### Films with (010) faces that contain arsenic compared by surface energy, work function and density of states near the Fermi level

Calculations with r2SCAN in VASP give the surface energy, work function and density of states near the Fermi level shown here. The set holds 11 films with (010) faces that contain arsenic.

| crystal | crystal structure | film | surface energy (J/m²) | work function (eV) | DOS within 0.2 eV of the Fermi level (states/eV per atom) |
|---|---|---|---|---|---|
| VCrAs2(010) | Pmc2_1 | 6.2 Å | 2.27 | 3.37 | 0.8 |
| Nb4As3P(010) | Cm | 5.1 Å | 2.50 | 4.48 | 0.7 |
| TaAsO(010) | P2_1/c | 11.3 Å | 0.88 | 4.58 | 0.2 |
| Nb2AsP(010) | Imm2 | 8.5 Å | 2.65 | 4.62 | 0.7 |
| TaNbAsP(010) | Imm2 | 8.5 Å | 2.70 | 4.68 | 0.6 |
| MoAs2(010) | C2/m | 9.8 Å | 1.46 | 4.69 | 0.5 |
| TaAsP(010) | C2/m | 6.7 Å | 1.84 | 4.71 | 0.3 |
| MoAsP(010) | Cmc2_1 | 22.9 Å | 1.07 | 4.84 | 0.2 |
| GaNiPdAs(010) | Pmn2_1 | 16.9 Å | 1.36 | 4.93 | 0.4 |
| ZnAsS(010) | Pnma | 5.5 Å | 0.51 | 5.01 | 0.3 |
| CuAsS(010) | Pnma | 3.8 Å | 0.42 | 5.14 | 0.2 |

Look at surface energy and density of states near the Fermi level side by side. A higher surface energy usually comes with a higher density of states near the Fermi level. Take TaNbAsP(010) and VCrAs2(010). TaNbAsP(010) has the higher surface energy, 2.70 J/m² against 2.27 J/m². But its density of states near the Fermi level is lower, 0.6 states/eV per atom against 0.8 states/eV per atom. Split the table in two. The 3 crystals that contain niobium average 0.7 states/eV per atom in density of states near the Fermi level, the others 0.4 states/eV per atom.